## Results for films that contain oxygen: band gap, ionisation energy and electron affinity

This section reports calculated values of the band gap, ionisation energy and electron affinity for 6 films that contain oxygen. All calculations were carried out in Quantum ESPRESSO 7.5 at the RPBE level. The crystal structures had been relaxed with PBE beforehand.

| crystal | crystal structure | film | band gap (eV) | ionisation energy (eV) | electron affinity (eV) |
|---|---|---|---|---|---|
| Ga2O3(100) | C2/m | 18.2 Å | 2.20 | 6.9 | 4.7 |
| ZnO(10-10) | wurtzite | 11.4 Å | 1.03 | 5.7 | 4.6 |
| Rh2O3(0001) | R-3c | 9.4 Å | 0.45 | 4.9 | 4.4 |
| ZnWO4(001) | P2/c | 10.0 Å | 3.30 | 7.6 | 4.3 |
| SiGeO4(001) | P2_1/c | 7.1 Å | 3.11 | 7.0 | 3.9 |
| SiO2(100) | rutile | 8.5 Å | 4.66 | 8.6 | 3.9 |

The band gap ranges from 0.45 eV for Rh2O3(0001) to 4.66 eV for SiO2(100). Sorting the crystals by ionisation energy gives exactly the same order as sorting them by band gap, with no exceptions.